### Calculated maximum zone-centre phonon frequency without LO shift, volume per atom and density of crystals that contain copper

Below are maximum zone-centre phonon frequency without LO shift, volume per atom and density of 7 crystals that contain copper, all computed with MACE-MPA-0 in MACE 0.3.16.

<table>
<tr><th>crystal</th><th>structure</th><th>max. phonon at Γ, no LO shift (cm⁻¹)</th><th>volume per atom (Å³)</th><th>density (g/cm³)</th></tr>
<tr><td>Ba4Cu2S3O3</td><td>Cm</td><td>467</td><td>22.7</td><td>5.001</td></tr>
<tr><td>CdCu2GeS4</td><td>Ama2</td><td>323</td><td>20.7</td><td>4.411</td></tr>
<tr><td>Na12CuAgHg2O8</td><td>Amm2</td><td>589</td><td>18.8</td><td>3.596</td></tr>
<tr><td>NiCuSe2S2</td><td>P2/m</td><td>366</td><td>17.6</td><td>5.417</td></tr>
<tr><td>ZnCuPb2O4</td><td>P4/mmm</td><td>714</td><td>16.3</td><td>7.739</td></tr>
<tr><td>Ni3CuSn2</td><td>Immm</td><td>211</td><td>14.9</td><td>8.858</td></tr>
<tr><td>CoNi2Cu</td><td>P2/m</td><td>278</td><td>11.2</td><td>8.902</td></tr>
</table>

The density is highest for CoNi2Cu, at 8.902 g/cm³, and lowest for Na12CuAgHg2O8, at 3.596 g/cm³. The density is mostly lower where the volume per atom is larger. Against this tendency, the volume per atom of Ba4Cu2S3O3 exceeds that of Na12CuAgHg2O8 (22.7 Å³ against 18.8 Å³), while its density is higher: 5.001 g/cm³ against 3.596 g/cm³. Although Ba4Cu2S3O3 has the larger volume per atom, it is denser than Na12CuAgHg2O8. Its atoms are heavier on average, at 68 u compared with 41 u, and since density is mean atomic mass over volume per atom, this decides it. The 3 crystals that contain nickel have a mean density of 7.726 g/cm³. The others average 5.187 g/cm³.